### Table: Fermi velocities of crystals that contain aluminium

Calculations with PBE in CP2K gave the Fermi velocities listed here. The table holds 10 crystals that contain aluminium. Geometry: relaxed with PBEsol before the calculations shown here. The mean atomic mass does not depend on the method. It follows from the formula.

| crystal | mean atomic mass (u) | mean Fermi velocity (×10⁵ m/s) |
|---|---|---|
| Al3Ni (P-6m2) | 35 | 5.92 |
| Sc2ZnAl (P4/mmm) | 46 | 3.25 |
| Ti2AlCu (P4mm) | 47 | 2.41 |
| AlCoCu2 (P4/mmm) | 53 | 3.42 |
| Al2CuRh (P3m1) | 55 | 5.63 |
| AlAg (P4/nmm) | 67 | 9.94 |
| TiAlAgRu (I-4m2) | 71 | 3.47 |
| TaAlAgRu (I-4m2) | 104 | 3.33 |
| AlIr (CsCl type) | 110 | 3.94 |
| ZnAlRe2 (P4/mmm) | 116 | 5.38 |

Is Fermi velocity related to mean atomic mass in this table? Not in any clear way.